Calculated values of Poisson's ratio and formation energy are given below for 12 crystals that contain tin. All calculations used SevenNet-l3i5 and were run in SevenNet.

```
crystal           Poisson's ratio  formation energy (eV/atom)
Ni2WSn (Heusler)            0.408                       0.123
Ge3SnTe2Se2 (Pm)            0.364                      -0.202
ZnSn2PbO4 (I4mm)            0.323                      -1.222
Mn2FeSn (Ama2)              0.308                       0.063
MgSnN2 (P3m1)               0.290                      -0.284
PtSn3Se2S6 (C2)             0.281                      -0.351
GeSnO4 (P-42_1m)            0.269                      -1.589
SiGe2SnO8 (Pmmm)            0.265                      -1.737
SnPb3Te4 (Pm-3m)            0.264                      -0.385
HfSi2SnO8 (P-4)             0.260                      -2.544
SnSiO4 (C2)                 0.237                      -2.025
Si2GeSnO8 (C2)             -0.018                      -2.112
```

There is a general tendency for the Poisson's ratio to be higher where the formation energy is higher. MgSnN2 and ZnSn2PbO4 are an exception: the formation energy of MgSnN2 is higher (-0.284 eV/atom against -1.222 eV/atom), but its Poisson's ratio of 0.290 is lower than that of ZnSn2PbO4 (0.323).